Films with (010) faces and their calculated density of states near the Fermi level and work function

For 16 films with (010) faces, the density of states near the Fermi level and work function were calculated with RPBE using SIESTA 5.4.2, and the results are collected in the table below. The crystal structures used in these calculations had previously been relaxed with PBE.

```
crystal,crystal structure,film,DOS within 0.2 eV of the Fermi level (states/eV per atom),work function (eV)
Ca2WN2(010),C2/m,5.2 Å,0.4,1.67
ScNb2VB4(010),Amm2,8.3 Å,0.7,3.22
ZrTiSi2(010),Pmc2_1,10.4 Å,0.7,3.33
FeNi(010),P4/mmm,5.4 Å,1.2,3.94
TaNb3O8(010),Cmmm,7.0 Å,0.6,3.81
AlCuPt(010),Ima2,6.5 Å,0.4,4.37
Ta2WMo2(010),Cm,9.1 Å,0.9,4.15
Pt2SiGe(010),P2_1/m,3.7 Å,0.6,4.75
FeCo(010),Cmmm,8.1 Å,0.8,4.51
Zr2CoP(010),P2_1/m,3.6 Å,1.0,2.98
Ta6CN5(010),Amm2,4.6 Å,1.0,4.05
TaNb3Ru4(010),Cmmm,6.0 Å,1.2,3.86
Ni2SiGe(010),Pmc2_1,5.7 Å,0.7,3.89
Cs2ZrAsP(010),Immm,8.0 Å,1.1,2.36
VNiPt(010),Imm2,3.7 Å,2.1,4.17
HfTiSi2(010),–,"10 Å, Hf at the surface",0.7,3.55
```

The work function ranges from 1.67 eV for Ca2WN2(010) to 4.75 eV for Pt2SiGe(010). There is no evident relation in this table between the work function of a crystal and its density of states near the Fermi level. Averaged over the 3 crystals that contain zirconium, the work function is 2.89 eV. For the others, the mean is 3.84 eV. Ta2WMo2(010) and VNiPt(010) have nearly the same work function (4.15 eV and 4.17 eV), yet their density of states near the Fermi level differs clearly (0.9 states/eV per atom against 2.1 states/eV per atom).